Using CP2K, we computed the ionisation energy, electron affinity, band gap and mean nearest-neighbour distance of 18 films that contain selenium at the LDA level. The results are listed in the table.

| crystal | crystal structure | film | ionisation energy (eV) | electron affinity (eV) | band gap (eV) | mean nearest-neighbour distance (Å) |
|---|---|---|---|---|---|---|
| Cd2SeS(11-20) | P3m1 | 6.3 Å | 6.1 | 4.199 | 1.9 | 2.49 |
| Cd3Se2S(10-10) | – | 11 Å, S at the surface | 6.0 | 4.837 | 1.2 | 2.52 |
| Zn3Cd2Se2S3(11-20) | R3m | 7.9 Å | 6.1 | 4.066 | 2.0 | 2.33 |
| AlAgSe2(110) | I-42d | 8.4 Å | 5.8 | 4.084 | 1.7 | 2.40 |
| Zn2SeS(11-20) | R3m | 3.9 Å | 5.9 | 3.219 | 2.7 | 2.26 |
| Cu6Ag2SeO3(0001) | – | 12 Å, Se at the surface | 5.1 | 4.134 | 0.9 | 1.92 |
| ZnCd4Se2S3(100) | Imm2 | 4.1 Å | 6.0 | 3.881 | 2.1 | 2.39 |
| Cd2TeSe(11-20) | R3m | 4.5 Å | 5.7 | 3.667 | 2.0 | 2.60 |
| ZnHgSe2(11-20) | R3m | 10.4 Å | 5.5 | 4.619 | 0.9 | 2.45 |
| Sn2PbSe3(001) | – | 9 Å, Sn at the surface | 4.6 | 4.323 | 0.3 | 2.87 |
| Cd3TeSe2(10-10) | – | 11 Å, Te at the surface | 5.2 | 4.500 | 0.7 | 2.63 |
| Pb2SeS(11-20) | R3m | 8.4 Å | 4.8 | 3.787 | 1.0 | 2.72 |
| CdSe(10-10) | – | 11 Å, Se at the surface | 5.8 | 4.701 | 1.1 | 2.58 |
| SnPb4Se5(010) | R-3m | 4.3 Å | 4.9 | 3.658 | 1.2 | 2.76 |
| PbSe(001) | – | 9 Å, Pb at the surface | 4.8 | 4.042 | 0.7 | 2.90 |
| SnPbTeSe(11-20) | R3m | 4.4 Å | 4.9 | 3.925 | 1.0 | 2.78 |
| ZnCdSe2(11-20) | P3m1 | 8.3 Å | 5.9 | 4.122 | 1.8 | 2.43 |
| Ge2SnTe2Se(11-20) | P3m1 | 8.4 Å | 4.8 | 4.266 | 0.6 | 2.70 |

Among the crystals considered, Zn2SeS(11-20) has the largest band gap (2.7 eV), whereas Sn2PbSe3(001) has the smallest band gap (0.3 eV). In general, the ionisation energy increases with the band gap, so that a larger band gap mostly goes along with a higher ionisation energy. For Cd2TeSe(11-20) and Cd3Se2S(10-10) the trend is reversed: Cd2TeSe(11-20) has the larger band gap of the two (2.0 eV against 1.2 eV), while its ionisation energy is lower (5.7 eV against 6.0 eV). The same kind of exception also holds for Zn2SeS(11-20) and Cd2SeS(11-20), where the band gap of Zn2SeS(11-20) (2.7 eV) is larger than that of Cd2SeS(11-20) (1.9 eV), although the ionisation energy of Zn2SeS(11-20) (5.9 eV) is lower than the 6.1 eV of Cd2SeS(11-20). The 5 crystals that contain zinc have a mean band gap of 1.9 eV, compared with 1.1 eV for the remaining crystals.